## Volume per atom and density for a set of crystals of four elements

Calculations with PBE, carried out in ABINIT 10.8.3, yielded the volume per atom and density of the 11 crystals of four elements shown in the table. The mean atomic mass follows from the composition and is therefore not a calculated result.

```
crystal,mean atomic mass (u),volume per atom (Å³),density (g/cm³)
MgCdGe2O4 (Pm),43.25,18.128,3.96
Sr2ZnPdSi6 (Cm),51.55,19.118,4.48
AlGa2SbAs2 (I-4m2),73.01,25.642,4.73
Ga3InB4O12 (R32),27.96,9.729,4.77
Sc2GaInO6 (P-3m1),37.04,12.542,4.90
AlIn2SbAs2 (P3m1),88.04,29.682,4.93
AlGa3In2As6 (C2),76.28,25.533,4.96
ScGaCu2O4 (P-3m1),38.22,12.208,5.20
Sr2TiSnO6 (P4/mmm),43.78,13.041,5.57
SrTi2PbO6 (I-42m),48.65,12.315,6.56
ZrHfPb2O6 (P4/mmm),78.01,14.506,8.93
```

Values of volume per atom extend from 9.729 Å³, calculated for Ga3InB4O12, up to 29.682 Å³, calculated for AlIn2SbAs2. As a rule, crystals whose mean atomic mass is higher also have a larger volume per atom. The tendency is not followed by SrTi2PbO6 and MgCdGe2O4. Although the mean atomic mass of SrTi2PbO6 is higher (48.65 u against 43.25 u), its volume per atom is smaller than that of MgCdGe2O4 (12.315 Å³ against 18.128 Å³). ZrHfPb2O6 and Sr2ZnPdSi6 constitute a further case that runs counter to the tendency. The mean atomic mass is higher for ZrHfPb2O6, at 78.01 u versus 51.55 u, whereas the volume per atom is smaller for ZrHfPb2O6 (14.506 Å³) than for Sr2ZnPdSi6 (19.118 Å³).